# Transverse speed of sound, density, estimated Vickers hardness and bulk modulus across crystals that contain aluminium

Take 6 crystals that contain aluminium. Their transverse speed of sound, density, estimated Vickers hardness and bulk modulus, as listed below, were obtained from r2SCAN calculations in the unnamed code.

```
crystal,transverse speed of sound (km/s),density (g/cm³),estimated Vickers hardness (GPa),bulk modulus (GPa)
AlIn3Sb3As (R3m),2.22,5.3,4,49.66
AlGa2Sb3 (C222_1),2.59,5.1,5,54.21
InAlSb2 (I-42d),2.34,5.0,4,49.58
GaAlSb2 (P3m1),2.61,4.8,5,54.37
Al3Ga3SbAs5 (P3m1),3.09,4.6,7,70.15
AlInP2 (Cm),3.38,3.7,6,78.96
```

In the table, AlIn3Sb3As has the highest density. That value is 5.3 g/cm³. At the other end sits AlInP2, with 3.7 g/cm³. The density and the transverse speed of sound tend to go opposite ways. A higher density usually comes with a lower transverse speed of sound. There can be exceptions. Not every pair follows this. For AlGa2Sb3, the density is 5.1 g/cm³, above the 5.0 g/cm³ of InAlSb2. But the transverse speed of sound of AlGa2Sb3 is 2.59 km/s, which is higher than the 2.34 km/s of InAlSb2.